For 19 point defects in crystals that contain palladium, the maximum shift of a host atom and density of states near the Fermi level were calculated with r2SCAN using VASP, and the results are given below.

| crystal | crystal structure | defect | max. shift of a host atom (Å) | DOS within 0.4 eV of the Fermi level (states/eV per atom) |
|---|---|---|---|---|
| HgPd | P4/mmm | Hg vacancy, cell of 31 atoms | 0.164 | 0.26 |
| CaPd2As2 | I4/mmm | As-on-Ca antisite, cell of 25 atoms | 0.180 | 0.38 |
| Ti2PdIrSi4 | Pm | Si interstitial, cell of 33 atoms | 1.227 | 0.49 |
| PdBi | NiAs type | Pd interstitial, cell of 33 atoms | 0.190 | 0.46 |
| LaAl3Pd2 | P6/mmm | Al vacancy, cell of 35 atoms | 0.055 | 0.47 |
| MgPd | CsCl type | Pd-on-Mg antisite, cell of 32 atoms | 0.066 | 0.35 |
| FePdSi4 | R-3m | Fe vacancy, cell of 23 atoms | 0.534 | 0.34 |
| LiPd2Ge | Heusler | Pd vacancy, cell of 31 atoms | 0.332 | 0.38 |
| Pd6Si2Ge | P-62m | Pd vacancy (11-fold site), cell of 26 atoms | 0.164 | 0.22 |
| Y3Pd4 | R-3 | Pd vacancy (site 2 of 3), cell of 27 atoms | 0.054 | 0.53 |
| Ni3PdRu4Si4 | Pm | Ru vacancy (site 1 of 4), cell of 23 atoms | 0.260 | 0.65 |
| TiPd5Si | P4/mmm | Pd-on-Si antisite, cell of 28 atoms | 0.104 | 0.32 |
| PdRuSi4 | R-3m | Pd vacancy, cell of 23 atoms | 0.546 | 0.34 |
| Al2Pd | antifluorite | Al vacancy, cell of 47 atoms | 0.125 | 0.35 |
| PdSe2 | Pa-3 | Pd-on-Se antisite, cell of 24 atoms | 0.154 | 0.57 |
| PdPt3Si3Ge | Pm | Pt vacancy (next to 1 Ge, 2 Pd, 2 Pt and 5 Si), cell of 31 atoms | 0.208 | 0.25 |
| PdSi | Pnma | Si-on-Pd antisite, cell of 32 atoms | 0.109 | 0.31 |
| CdPd5As | P4/mmm | Cd-on-As antisite, cell of 28 atoms | 0.121 | 0.46 |
| PdPtSi | I-4m2 | Si vacancy, cell of 23 atoms | 0.080 | 0.28 |

The highest density of states near the Fermi level belongs to the Ru vacancy in Ni3PdRu4Si4, at 0.65 states/eV per atom, while the Pd vacancy in Pd6Si2Ge has the lowest, at 0.22 states/eV per atom. No clear connection between the density of states near the Fermi level and the maximum shift of a host atom can be seen in this table. The 3 crystals that contain germanium have a mean density of states near the Fermi level of 0.28 states/eV per atom, while the others have one of 0.41 states/eV per atom.